### Films with (010) faces that contain oxygen and their minimum direct gap and mean nearest-neighbour distance

We tabulate the minimum direct gap and mean nearest-neighbour distance for 12 films with (010) faces that contain oxygen. Every entry was calculated. The method is PBEsol, and the program is Quantum ESPRESSO 7.5.

| crystal | crystal structure | film | minimum direct gap (eV) | mean nearest-neighbour distance (Å) |
|---|---|---|---|---|
| YVPb2O6(010) | Amm2 | 6.2 Å | 2.521 | 1.94 |
| TiO2(010) | Pbca | 13.8 Å | 2.342 | 1.86 |
| CsO(010) | Immm | 6.4 Å | 1.232 | 2.15 |
| AlInCu2O4(010) | C2/m | 7.6 Å | 0.292 | 1.86 |
| Mg4CdO5(010) | Immm | 8.7 Å | 2.224 | 2.12 |
| BaHfAg2O4(010) | C2/m | 5.1 Å | 1.085 | 2.06 |
| LaY3O6(010) | Cm | 5.5 Å | 2.511 | 2.17 |
| Zn3CdO4(010) | Cm | 5.0 Å | 1.319 | 1.93 |
| YNbO4(010) | C2/c | 5.5 Å | 4.042 | 1.90 |
| AgBiO2(010) | C2/m | 8.8 Å | 1.171 | 2.06 |
| Ba2LaSbO6(010) | C2/m | 6.1 Å | 2.026 | 2.15 |
| MgSnO2(010) | P2_1/m | 5.3 Å | 1.465 | 2.01 |

Of all crystals here, YNbO4(010) has the largest minimum direct gap. Its value is 4.042 eV. The smallest minimum direct gap is that of AlInCu2O4(010), at 0.292 eV. The mean nearest-neighbour distance and the minimum direct gap seem unrelated in this set. Consider the 3 crystals that contain yttrium. On average their minimum direct gap is 3.025 eV. The other crystals average 1.462 eV.